**Results for films with (001) faces: surface energy and electron affinity**

We calculate the surface energy and electron affinity of 10 films with (001) faces with PBE in VASP, and the table below gives the results.

```
crystal         crystal structure    film  surface energy (J/m²)  electron affinity (eV)
ScAlO3(001)                  Pnma   7.5 Å                  1.566                     2.8
ScTaO4(001)                  P2/c   7.7 Å                  1.329                     3.5
Y2ZrCdO6(001)              P2_1/c   5.8 Å                  0.985                     3.7
SrZrO3(001)                  Pnma   5.8 Å                  0.975                     2.0
RuTe2(001)                   Pa-3   9.7 Å                  0.810                     4.3
TiS2(001)                   Fd-3m   4.9 Å                  0.329                     5.3
K3BrCl2(001)                 Immm  20.7 Å                  0.268                     1.4
Na2InCuP2(001)              P-4m2  14.2 Å                  0.238                     2.1
PbSe(001)               rock salt  18.6 Å                  0.165                     3.7
PbF2(001)                    Pnma  11.7 Å                  0.164                     2.1
```

In this table, surface energy and electron affinity show no clear relation.